Calculated surface energy and mean nearest-neighbour distance for films with (11-20) faces

The table gives calculated values of the surface energy and mean nearest-neighbour distance for 11 films with (11-20) faces. The calculations were done in UPET with PET-OMAD-S.

```
crystal	crystal structure	film	surface energy (J/m²)	mean nearest-neighbour distance (Å)
BN(11-20)	wurtzite	12.7 Å	2.48	1.52
ZrSiC2(11-20)	P3m1	6.6 Å	1.27	1.94
Si2GeC(11-20)	P3m1	8.7 Å	0.50	2.07
MgZnS2(11-20)	R3m	3.9 Å	0.46	2.26
GeSnPb3C3(11-20)	P3m1	9.9 Å	0.87	2.27
Zn2CdSe3(11-20)	P3m1	8.1 Å	0.33	2.43
Ba2N(11-20)	R-3m	4.0 Å	0.13	2.48
RhRu(11-20)	R-3m	4.0 Å	2.92	2.49
AlGa2Sb2As(11-20)	P3m1	8.5 Å	0.53	2.55
LiHfGa(11-20)	P-6m2	11.0 Å	1.33	2.59
Mg2Sn2As3(11-20)	R3m	8.1 Å	0.56	2.63
```

RhRu(11-20) has the highest surface energy in the table (2.92 J/m²), while the lowest surface energy belongs to Ba2N(11-20) (0.13 J/m²). No clear tendency links the mean nearest-neighbour distance to the surface energy in these results.